# Table: net spin moment per atom and density of states near the Fermi level of crystals that contain manganese

The table below gives the net spin moment per atom and density of states near the Fermi level of 9 crystals that contain manganese, all calculated with PBEsol in FLEUR.

| crystal | structure | net moment per atom (μB) | DOS within 0.2 eV of the Fermi level (states/eV per atom) |
|---|---|---|---|
| Mn2Fe2N | Cmmm | 1.442 | 1.3 |
| MnFe2Ni5 | C222 | 1.420 | 1.0 |
| Mn3Ge | P6_3/mmc | 1.080 | 1.3 |
| Mn3Cu5Ag2 | P4/mmm | 1.093 | 0.6 |
| SmMn2Si2 | I4/mmm | 1.786 | 2.2 |
| Mn3Zn4Au | Cmmm | 1.082 | 0.6 |
| La2MnGa6 | Fm-3m | 0.261 | 0.3 |
| TaMn2Al | Heusler | 0.498 | 0.8 |
| Mn2Ni3Ir3 | P4mm | 0.770 | 0.9 |

- In most cases a larger net spin moment per atom goes with a higher density of states near the Fermi level, although there are exceptions.
- The trend breaks down for Mn3Cu5Ag2 and Mn2Ni3Ir3. Although Mn3Cu5Ag2 has the larger net spin moment per atom of the two (1.093 μB and 0.770 μB), its density of states near the Fermi level is lower than that of Mn2Ni3Ir3 (0.6 states/eV per atom and 0.9 states/eV per atom).
- SmMn2Si2 has the largest net spin moment per atom in the table, at 1.786 μB, and La2MnGa6 the smallest, at 0.261 μB.